The following table gives calculated values of density of states near the Fermi level and work function for 9 films with (10-10) faces. All values were obtained with LDA in VASP 6.6.1. The crystal structures had been relaxed beforehand with PBE.

| crystal | crystal structure | film | DOS within 0.2 eV of the Fermi level (states/eV per atom) | work function (eV) |
|---|---|---|---|---|
| GeSnH(10-10) | – | 8 Å, H-capped, H at the surface | 0.1 | 4.513 |
| GaSe(10-10) | NiAs type | 16.3 Å | 0.3 | 5.148 |
| NaHg2(10-10) | P6/mmm | 13.5 Å | 0.4 | 4.151 |
| GaSn(10-10) | NiAs type | 11.5 Å | 0.4 | 4.220 |
| CaGa2(10-10) | P6_3/mmc | 15.7 Å | 0.5 | 4.641 |
| FeBC(10-10) | P6_3mc | 4.7 Å | 0.6 | 5.098 |
| MoGe(10-10) | P6/mmm | 10.9 Å | 0.6 | 4.543 |
| Nb2C(10-10) | CdI2 type | 10.9 Å | 0.7 | 3.532 |
| NiAs(10-10) | NiAs type | 6.3 Å | 0.9 | 5.204 |

The table offers no clear connection between the density of states near the Fermi level of a crystal and its work function. NiAs(10-10) stands at the upper end of the range, with a work function of 5.204 eV, and Nb2C(10-10) at the lower end, with 3.532 eV.